### Results for crystals of space group P6_3/mmc that contain carbon: lattice parameters a

For 7 crystals of space group P6_3/mmc that contain carbon, I calculated the lattice parameters a with rev-vdW-DF2 in VASP, and the results are in the table below. The mean atomic mass in the table is not a calculated result. It follows directly from the formula.

| crystal | a (Å) | mean atomic mass (u) |
|---|---|---|
| SnC | 3.59 | 65.36 |
| Zr2GaC | 3.32 | 66.05 |
| Sc2GaC | 3.29 | 42.91 |
| Hf2GaC | 3.27 | 109.68 |
| GeC | 3.23 | 42.32 |
| SiC | 3.10 | 20.05 |
| C | 2.47 | 12.01 |

The largest lattice parameter a belongs to SnC (3.59 Å), while C has the smallest (2.47 Å). There is a tendency for a higher mean atomic mass to come with a larger lattice parameter a. Hf2GaC and SnC go the other way. The mean atomic mass is 109.68 u for Hf2GaC and 65.36 u for SnC, so higher for Hf2GaC, but the lattice parameter a of Hf2GaC is smaller, 3.27 Å against 3.59 Å. The series SiC 3.10 Å, GeC 3.23 Å, SnC 3.59 Å replaces one element by the next one down its group, and each step raises the lattice parameter a.